The table lists the calculated minimum direct gap and volume per atom of 10 crystals of space group Pmmm, obtained with r2SCAN in VASP 6.6.1. Mean atomic masses are obtained from the formulas alone and are not results of the calculations.

```
crystal     mean atomic mass (u)  minimum direct gap (eV)  volume per atom (Å³)
Sc2GaInN4                   41.3                      0.8                  11.3
BaSrHfTiO6                  54.7                      2.9                  13.3
Ca3PbSe4                    80.4                      2.4                  27.2
BaSrTiSnO6                  48.8                      3.3                  13.1
HfTiSi2O8                   34.2                      2.0                   9.7
ZrTi3O8                     30.2                      2.2                  11.1
BaSrHfSnO6                  61.8                      4.3                  14.0
Zr2HfSiO8                   43.1                      2.2                  11.6
HfTi3O8                     37.5                      2.2                  11.0
Hf3TiO8                     59.3                      2.1                  10.3
```

The volume per atom is largest for Ca3PbSe4 (27.2 Å³) and smallest for HfTiSi2O8 (9.7 Å³). A larger minimum direct gap mostly goes with a larger volume per atom. Compared with Ca3PbSe4, BaSrTiSnO6 has the larger minimum direct gap (3.3 eV against 2.4 eV), yet its volume per atom is smaller, at 13.1 Å³ against 27.2 Å³. For the 6 crystals that contain titanium, the mean volume per atom is 11.4 Å³, compared with 16.0 Å³ for the rest.